**Crystals that contain tantalum and their calculated minimum direct gaps**

For this part of the work we calculated the minimum direct gaps of 10 crystals that contain tantalum, using LDA as implemented in Quantum ESPRESSO, and the results are collected in the table below. We took the crystal structures as relaxed earlier with r2SCAN. The column for mean atomic mass is derived from the formulas alone and required no calculation.

| crystal | mean atomic mass (u) | minimum direct gap (eV) |
|---|---|---|
| ScTaSiGeO8 (I-4m2) | 38 | 4.055 |
| YScTaNbO8 (P2) | 45 | 3.887 |
| TaAlO4 (P2/c) | 45 | 3.827 |
| Ta2O5 (Pbam) | 63 | 2.965 |
| KTaO3 (cubic perovskite) | 54 | 2.700 |
| Ba2TaBiO6 (R-3) | 76 | 2.554 |
| TaNO (P2_1/c) | 70 | 2.077 |
| TaSbO5 (I4mm) | 55 | 1.967 |
| TaPb2BiO6 (R-3) | 90 | 1.923 |
| TaTlO3 (Fd-3m) | 87 | 1.175 |

The largest minimum direct gap in the table belongs to ScTaSiGeO8 (4.055 eV), and the smallest to TaTlO3 (1.175 eV). On the whole, crystals with a higher mean atomic mass tend to have a smaller minimum direct gap, although the trend is not without exceptions. The comparison between Ba2TaBiO6 and TaSbO5 runs the other way. Although the mean atomic mass of Ba2TaBiO6 is higher, at 76 u against 55 u, its minimum direct gap is larger, at 2.554 eV against 1.967 eV.